### Data for crystals that contain gallium: minimum direct gaps

Values of minimum direct gaps are given for 13 crystals that contain gallium. They were obtained from HSE12s calculations run in VASP 6.6.1. The atomic positions and cell shapes come from an earlier relaxation with r2SCAN. Mean atomic masses are derived from the formulas, not from the calculations.

\begin{tabular}{lrrr}
\hline
crystal & structure & mean atomic mass (u) & minimum direct gap (eV) \\
\hline
La2AlGaO6 & R-3 & 47.1 & 6.13 \\
Sc2AlGaN4 & P3m1 & 30.3 & 4.10 \\
Y2AlGaN4 & P3m1 & 41.3 & 2.99 \\
GaP & zinc blende & 50.3 & 2.92 \\
AlGaSe5 & I-4 & 70.2 & 2.48 \\
AgGaS2 & I-42d & 60.4 & 2.43 \\
Ga3AsP2 & Imm2 & 57.7 & 2.40 \\
AlGaIn2N4 & P3m1 & 47.8 & 1.67 \\
Ga2In2AsP3 & R3m & 67.1 & 1.37 \\
GaAgTe2 & I-42d & 108.2 & 1.28 \\
Ga4SbAs3 & Amm2 & 78.2 & 0.66 \\
GaInAsN & Pmc2\_1 & 68.4 & 0.43 \\
AlGaSbAs & R3m & 73.3 & 0.23 \\
\hline
\end{tabular}

Of the crystals listed, La2AlGaO6 has the largest minimum direct gap (6.13 eV) and AlGaSbAs the smallest (0.23 eV). Crystals with a larger minimum direct gap tend to have a lower mean atomic mass. A deviation: AlGaSe5 has minimum direct gap 2.48 eV and mean atomic mass 70.2 u, while AlGaIn2N4 has minimum direct gap 1.67 eV and mean atomic mass 47.8 u. Although the minimum direct gap of AlGaSe5 is larger, its mean atomic mass is higher. Another exception concerns GaAgTe2 and GaInAsN. Although GaAgTe2 has a larger minimum direct gap than GaInAsN (1.28 eV against 0.43 eV), its mean atomic mass is higher: 108.2 u against 68.4 u.

Calculations of this kind do not show whether all of these crystals can be made. Some of them exist only on paper.